Table of density of states near the Fermi level and mean nearest-neighbour distance for crystals of space group Pmm2 that contain nitrogen

This table collects density of states near the Fermi level and mean nearest-neighbour distance for 15 crystals of space group Pmm2 that contain nitrogen, all obtained from PBEsol calculations in VASP.

```
crystal     DOS within 0.2 eV of the Fermi level (states/eV per atom)  mean nearest-neighbour distance (Å)
HfTiV2N4                                                        0.608                                2.065
AlGaSbN                                                         0.307                                2.135
TiNbN2                                                          0.602                                2.164
AlGa3Bi3N                                                       0.464                                2.481
TaNb3As2N2                                                      0.201                                2.383
Hf2TiCrN4                                                       0.382                                2.121
TaV3N4                                                          0.126                                2.066
GaIn3As2N2                                                      0.208                                2.250
VWCN                                                            0.136                                2.112
CrMoN2                                                          0.616                                2.076
Cr2WMoN4                                                        0.632                                2.069
AlC2N                                                           0.096                                1.659
VMoN2                                                           0.459                                2.093
Al4SbAs2N                                                       0.073                                2.306
HfTi2VN4                                                        0.533                                2.107
```

Sorting by mean nearest-neighbour distance gives no clear ordering of the density of states near the Fermi level. The mean nearest-neighbour distance ranges from 1.659 Å for AlC2N to 2.481 Å for AlGa3Bi3N. With a mean nearest-neighbour distance of 2.066 Å for TaV3N4 and 2.069 Å for Cr2WMoN4, the two are almost equal in mean nearest-neighbour distance. Their density of states near the Fermi level, at 0.126 states/eV per atom and 0.632 states/eV per atom, is not.